Results for crystals of three elements: volume per atom and density

Below are 9 crystals of three elements with their volume per atom and density. The values come from calculations with r2SCAN, run in VASP. Unlike the other values, the mean atomic mass follows directly from the formula.

| crystal | structure | volume per atom (Å³) | mean atomic mass (u) | density (g/cm³) |
|---|---|---|---|---|
| Mg8SiGe3 | Pm-3m | 21.38 | 36.7 | 2.85 |
| V3B3N8 | P-6 | 9.69 | 21.2 | 3.64 |
| Co3NiSi8 | C2/m | 12.56 | 38.3 | 5.07 |
| Ti5CN4 | R-3m | 9.65 | 30.7 | 5.29 |
| Ga3Sb2As | I-4m2 | 26.75 | 87.9 | 5.46 |
| TaNbTe8 | P422 | 30.28 | 129.5 | 7.10 |
| Mg2AgAu | P4/mmm | 17.61 | 88.4 | 8.33 |
| TaNb4C5 | Amm2 | 11.59 | 61.3 | 8.78 |
| Mg4Au3Rh | Im-3m | 16.62 | 98.9 | 9.88 |

At 30.28 Å³, the volume per atom of TaNbTe8 is the largest here. The volume per atom of Ti5CN4, 9.65 Å³, is the smallest. Where the mean atomic mass is higher, the volume per atom is mostly larger as well. Compare TaNb4C5 and Mg8SiGe3. The mean atomic mass is higher for TaNb4C5 (61.3 u) than for Mg8SiGe3 (36.7 u). The volume per atom is smaller for TaNb4C5 (11.59 Å³) than for Mg8SiGe3 (21.38 Å³). For mean atomic mass, Ga3Sb2As and Mg2AgAu are close, at 87.9 u and 88.4 u. For volume per atom they are far apart, at 26.75 Å³ and 17.61 Å³.